The table holds calculated bulk modulus and volume per atom. It covers 11 crystals of space group Pm-3m that contain selenium. The calculations used r2SCAN in VASP. Unlike the other columns, the mean atomic mass follows from the formula.

```
crystal   mean atomic mass (u)  bulk modulus (GPa)  volume per atom (Å³)
K3SeF                    43.05                  26                 26.46
K8Se3S                   48.48                  18                 36.79
CaMg3Se4                 53.61                  62                 22.05
Ca4Se3S                  53.66                  54                 25.45
Se                       78.97                  78                 22.29
CaSn3Se4                 89.01                  53                 27.11
LaY3Se4                  90.19                  82                 25.09
Sn3PbSe4                109.90                  54                 27.79
Pt4Se3S                 131.16                 150                 17.55
Pb4TeSe3                149.16                  50                 30.97
Pb4Te3Se                161.32                  46                 33.65
```

There is a negative tendency. Where the bulk modulus is higher, the volume per atom is mostly smaller. Not every pair fits. For LaY3Se4 the bulk modulus is 82 GPa and the volume per atom is 25.09 Å³. For CaMg3Se4 they are 62 GPa and 22.05 Å³. The volume per atom of LaY3Se4 is larger, although its bulk modulus is higher. The bulk modulus is highest for Pt4Se3S, 150 GPa, and lowest for K8Se3S, 18 GPa.